Table of c-axis lattice thermal conductivity at 300 K and elastic constant C13 for crystals of space group R3m

For 7 crystals of space group R3m, we calculated the c-axis lattice thermal conductivity at 300 K and elastic constant C13 with PBEsol, using Quantum ESPRESSO. The results are collected in the table below.

```
crystal,c-axis lattice thermal conductivity at 300 K (W/(m K)),C13 (GPa)
B2SbAs,190.8,39
GaAlN2,110.9,86
AlBP2,60.7,53
ScAlN2,45.9,98
ScInN2,35.8,91
AlInO3,22.6,132
MgAlInO4,16.5,113
```

The elastic constant C13 is highest for AlInO3 (132 GPa) and lowest for B2SbAs (39 GPa). Broadly, where the elastic constant C13 is higher, the c-axis lattice thermal conductivity at 300 K is lower. GaAlN2 and AlBP2 run against this pattern. GaAlN2 has the higher elastic constant C13 (86 GPa vs. 53 GPa), and still its c-axis lattice thermal conductivity at 300 K, 110.9 W/(m K), is higher than the 60.7 W/(m K) found for AlBP2. Splitting the table, we find a mean elastic constant C13 of 112 GPa for the 3 crystals that contain indium and of 69 GPa for all others.